## Data set: electronic permittivity and band gap of crystals that contain scandium

What follows is a table of electronic permittivity and band gap for 6 crystals that contain scandium, computed with Quantum ESPRESSO at the LDA level. The calculations start from crystal structures that had previously been relaxed with PBEsol. Unlike the other columns, the mean atomic mass is not calculated in these runs. It is derived from the formula alone.

```
crystal            mean atomic mass (u)  electronic relative permittivity  band gap (eV)
ScInN2 (P3m1)                     46.95                              6.89            1.5
ScInO3 (P3m1)                     41.55                              5.22            2.1
ScAlGa2N4 (P-42m)                 33.43                              5.98            2.6
ScAl3N4 (Pm-3m)                   22.74                              6.62            2.0
ScAl5N6 (C2/m)                    21.99                              6.07            2.5
ScB3N4 (P3m1)                     16.68                              7.16            1.4
```

A larger band gap mostly goes together with a lower electronic permittivity in this set, with some exceptions. An example that runs the other way is ScAlGa2N4, whose band gap of 2.6 eV is larger than the 2.1 eV of ScInO3, while its electronic permittivity, 5.98, is higher than the 5.22 found for ScInO3. Of all entries, ScAlGa2N4 has the largest band gap, at 2.6 eV, while ScB3N4 has the smallest band gap, at 1.4 eV.